### Data for crystals of space group P-4m2: formation energy and lattice parameter c

Values of formation energy and lattice parameter c are given for 12 crystals of space group P-4m2. They were obtained from rVV10 calculations run in VASP. The mean atomic mass is fixed by the formula and does not depend on the calculations.

```
crystal   formation energy (eV/atom)  mean atomic mass (u)   c (Å)
Pb2SeO                        -0.455                   127  4.1554
Pb2SO                         -0.635                   116  4.1867
ZnCoS2                        -0.369                    47  4.8807
W7Mo                           0.093                   173  5.1002
HfTiN2F2                      -2.244                    49  5.1037
RuW7                           0.148                   173  5.1078
NbW7                           0.077                   172  5.1297
HfMoN2F2                      -1.701                    57  5.1410
ZrHfN2F2                      -2.498                    56  5.2115
ZnCoSe2                       -0.193                    71  5.3890
HfSnN2F2                      -1.729                    61  5.4658
SiGe2Sn                        0.078                    73  5.9761
```

Within this set, the lattice parameter c gives no useful indication of the mean atomic mass. The lattice parameter c is largest for SiGe2Sn and smallest for Pb2SeO, at 5.9761 Å and 4.1554 Å respectively.